This table gives the density of states near the Fermi level, mean nearest-neighbour distance and net spin moment per atom of 17 films with (110) faces. All values were calculated with PBEsol using VASP.

```
crystal	crystal structure	film	DOS within 0.2 eV of the Fermi level (states/eV per atom)	mean nearest-neighbour distance (Å)	net moment per atom (μB)
DyMg(110)	CsCl type	5.3 Å	3.43	3.2268	2.350
FeW3(110)	Fm-3m	6.5 Å	0.99	2.6014	0.375
MnInNi2(110)	Heusler	6.3 Å	0.66	2.4975	1.077
FeNi2Pt(110)	Imma	8.5 Å	0.86	2.4840	1.158
ScTaFeRu(110)	P4mm	4.4 Å	1.28	2.4588	0.309
VPtSi(110)	half-Heusler	8.2 Å	0.81	2.4399	0.312
Al2FeNi3(110)	–	12 Å, Fe at the surface	0.69	2.4358	0.599
Fe2Ni3Pt(110)	P4/mmm	5.4 Å	1.27	2.4358	1.355
MnAlNi2(110)	–	8 Å, Mn at the surface	0.63	2.4196	1.041
TiZnFe2Sb2(110)	–	8 Å, Zn at the surface	0.91	2.3977	0.164
Ni(110)	fcc	7.3 Å	1.77	2.3628	0.656
MnFe(110)	CsCl type	5.9 Å	1.54	2.3589	1.666
V2Ni3Pt3Si3Ge(110)	–	7 Å, V at the surface	0.83	2.3580	0.172
Co(110)	–	9 Å, Co at the surface	1.12	2.3575	1.683
NiMoSi(110)	half-Heusler	9.8 Å	1.18	2.3557	0.254
Fe2Ni(110)	Cmme	4.6 Å	1.23	2.3477	1.940
CoNiSiGe(110)	Pmm2	6.7 Å	0.69	2.3223	0.023
```

Of the crystals in the table, DyMg(110) has the largest mean nearest-neighbour distance (3.2268 Å) and CoNiSiGe(110) the smallest (2.3223 Å). I could not identify a clear trend linking the net spin moments per atom to the mean nearest-neighbour distances in this set.